Below are 7 crystals of space group Pm. For each, the lattice parameter b, mean nearest-neighbour distance and density were calculated. The calculations used PBE+D3 in CP2K.

```
crystal,b (Å),mean nearest-neighbour distance (Å),density (g/cm³)
Al3GaSbAs2P,4.0824,2.46,3.91
AlGaSbP,4.1286,2.46,4.15
AlInSbAs,4.3515,2.59,4.80
Ga2In2As3P,4.1419,2.48,5.09
AlIn5Sb4As2,4.5154,2.69,5.27
AlIn5Sb4AsN,4.3481,2.53,5.48
Bi4Sb4Te5SeS6,4.1638,2.84,6.40
```

In lattice parameter b, AlIn5Sb4As2 leads the table with 4.5154 Å. Al3GaSbAs2P comes last with 4.0824 Å. Where the lattice parameter b is larger, the mean nearest-neighbour distance is mostly larger too. Check AlInSbAs and Bi4Sb4Te5SeS6 for yourself. AlInSbAs has the larger lattice parameter b (4.3515 Å, against 4.1638 Å for Bi4Sb4Te5SeS6), yet its mean nearest-neighbour distance (2.59 Å) is smaller than that of Bi4Sb4Te5SeS6 (2.84 Å). Averaged over the 3 crystals that contain gallium, the lattice parameter b is 4.1176 Å. Averaged over the others, it is 4.3447 Å.